The table below lists the lattice parameter a, minimum direct gap and density of 6 crystals of space group P6_3/m, all calculated with PBE+D3 in CP2K 2026.2.

```
crystal    a (Å)  minimum direct gap (eV)  density (g/cm³)
Ge3N4     8.1295                      1.9            5.104
Si3N4     7.6391                      4.4            3.156
Si3Sb2O9  6.8979                      4.0            4.023
Si3Bi2O9  6.8640                      3.2            5.389
La2Si3O9  6.8354                      4.7            4.051
Si3As2O9  6.8212                      4.9            3.297
```

Among all entries, the highest density is found for Si3Bi2O9 and the lowest density for Si3N4, with values of 5.389 g/cm³ and 3.156 g/cm³ respectively. In these crystals, a higher density generally goes along with a smaller minimum direct gap. Comparing Si3Bi2O9 with Ge3N4 shows a departure from the tendency: Si3Bi2O9 has the higher density (5.389 g/cm³ versus 5.104 g/cm³) but the larger minimum direct gap (3.2 eV versus 1.9 eV). A steady rise of the density is seen in Si3As2O9 3.297 g/cm³, Si3Sb2O9 4.023 g/cm³, Si3Bi2O9 5.389 g/cm³, a series whose members differ only in one element taken from successive rows of the same group.